Calculated minimum optical phonon frequency, shear modulus, maximum zone-centre phonon frequency without LO shift and bulk modulus for crystals of space group P2_1/m

The table lists minimum optical phonon frequency, shear modulus, maximum zone-centre phonon frequency without LO shift and bulk modulus for 9 crystals of space group P2_1/m. All values were calculated with PBEsol in VASP.

| crystal | min. optical phonon at Γ (cm⁻¹) | shear modulus (GPa) | max. phonon at Γ, no LO shift (cm⁻¹) | bulk modulus (GPa) |
|---|---|---|---|---|
| NaHO | -371.96 | 15.0 | 3673.25 | 30.35 |
| ZrInAgTe3 | 32.07 | 18.8 | 205.46 | 32.78 |
| HfTiSe4 | 39.80 | 31.6 | 269.57 | 71.35 |
| HfTiS4 | 53.69 | 40.4 | 357.12 | 83.30 |
| WMoO6 | -613.17 | 88.9 | 1019.73 | 155.06 |
| MgZnCdO3 | 92.15 | 60.2 | 528.51 | 156.62 |
| Ge2SnN4 | 76.31 | 55.8 | 880.28 | 160.38 |
| Si2PbN4 | 16.37 | 47.5 | 995.42 | 169.70 |
| AgMo | 97.20 | 67.0 | 228.37 | 179.19 |

WMoO6 has the highest shear modulus in the table: 88.9 GPa. NaHO has the lowest: 15.0 GPa. The trend is positive. A higher bulk modulus usually comes with a higher shear modulus. Si2PbN4 and WMoO6 form an exception. Si2PbN4 has a higher bulk modulus (169.70 GPa against 155.06 GPa). Its shear modulus is lower all the same (47.5 GPa against 88.9 GPa).

In the table below, a negative frequency denotes an imaginary one. A structure with an imaginary frequency is not stable in this form.